This table covers 8 sheets that contain vanadium. Its columns give the density of states near the Fermi level and maximum atomic spin moment, computed with r2SCAN+rVV10 using VASP 6.6.1. One point on the geometry. The structures come from an earlier relaxation with PBE+D3(BJ).

<table>
<tr><th>crystal</th><th>form</th><th>DOS within 0.2 eV of the Fermi level (states/eV per atom)</th><th>max. spin moment of an atom (μB)</th></tr>
<tr><td>VPBr</td><td>2 layers</td><td>0.52</td><td>0.72</td></tr>
<tr><td>V2CO2</td><td>3 layers</td><td>0.50</td><td>0.99</td></tr>
<tr><td>VSn2S6</td><td>single layer</td><td>0.11</td><td>1.12</td></tr>
<tr><td>HfVS4</td><td>single layer</td><td>0.33</td><td>1.20</td></tr>
<tr><td>VSnSeS3</td><td>2 layers</td><td>0.43</td><td>1.23</td></tr>
<tr><td>VSnSe4</td><td>single layer</td><td>0.40</td><td>1.36</td></tr>
<tr><td>HfVSe4</td><td>2 layers</td><td>0.31</td><td>1.46</td></tr>
<tr><td>VTe2</td><td>single layer</td><td>0.54</td><td>1.54</td></tr>
</table>

VTe2 has the largest maximum atomic spin moment here, 1.54 μB. VPBr has the smallest, 0.72 μB. Put the maximum atomic spin moment next to the density of states near the Fermi level. No clear pattern shows up in this set. 3 of the crystals contain selenium. Their average maximum atomic spin moment comes to 1.35 μB. The other crystals average 1.11 μB.